## Calculated basal-plane product of resistivity and mean free path, basal-plane Drude plasma energy, Poisson's ratio and longitudinal speed of sound for crystals that contain gold

For this table we calculated the basal-plane product of resistivity and mean free path, basal-plane Drude plasma energy, Poisson's ratio and longitudinal speed of sound of 10 crystals that contain gold, using PBEsol as implemented in VASP.

| crystal | structure | basal-plane product of resistivity and mean free path (×10⁻¹⁶ Ω m²) | basal-plane Drude plasma energy (eV) | Poisson's ratio | longitudinal speed of sound (km/s) |
|---|---|---|---|---|---|
| AuRu | WC type | 6.17 | 6.32 | 0.3806 | 4.506 |
| YGaAu | P6_3/mmc | 20.34 | 4.29 | 0.2727 | 4.154 |
| In2AuPd2 | P3m1 | 9.35 | 7.06 | 0.3972 | 3.778 |
| AuPt | P4/mmm | 6.77 | 7.12 | 0.4189 | 3.698 |
| InAuPd2 | P3m1 | 9.51 | 5.56 | 0.4137 | 3.694 |
| InAu2Pd | P4/mmm | 9.34 | 6.84 | 0.4083 | 3.622 |
| InCu2Au | P-3m1 | 7.93 | 8.13 | 0.4110 | 3.541 |
| InAg2Au | P-6m2 | 10.79 | 7.21 | 0.3891 | 3.391 |
| AuPdSn4 | P4/mmm | 11.05 | 6.68 | 0.4485 | 3.272 |
| InAuSn2 | P4/mmm | 8.64 | 8.67 | 0.4486 | 2.841 |

The highest Poisson's ratio in this set belongs to InAuSn2 (0.4486). The lowest belongs to YGaAu (0.2727). Crystals with a higher Poisson's ratio tend to have a lower longitudinal speed of sound, though not in every case. The trend does not hold for AuPt and InAg2Au. AuPt has a higher Poisson's ratio than InAg2Au (0.4189 and 0.3891). Its longitudinal speed of sound of 3.698 km/s is still higher than the 3.391 km/s of InAg2Au.